### Table of band gaps: crystals that contain gallium

The table below lists the band gaps of 7 crystals that contain gallium, calculated at the PBE+D2 level with ABINIT. The geometries used here are those obtained from an earlier relaxation with PBE+D3(BJ). Unlike the other columns, the mean atomic mass is fixed by the formula and not calculated.

| crystal | mean atomic mass (u) | band gap (eV) |
|---|---|---|
| Al3Ga5Se8 (P3m1) | 66.3 | 1.005 |
| GaS (P-6m2) | 50.9 | 1.528 |
| Ga2TeSe (R3m) | 86.5 | 0.277 |
| GaS (P6_3/mmc) | 50.9 | 1.530 |
| GaS (P6_3mc) | 50.9 | 1.530 |
| Ga4TeSe2S (P3m1) | 74.6 | 0.589 |
| Ga3Se2S (Cm) | 66.5 | 1.038 |

Averaged over the 4 crystals that contain selenium, the band gap is 0.727 eV. For the others the mean is 1.529 eV. There is a general tendency for the band gap to be smaller where the mean atomic mass is higher. Ga3Se2S and Al3Ga5Se8 are an exception: the mean atomic mass of Ga3Se2S is higher (66.5 u against 66.3 u), but its band gap of 1.038 eV is larger than that of Al3Ga5Se8 (1.005 eV).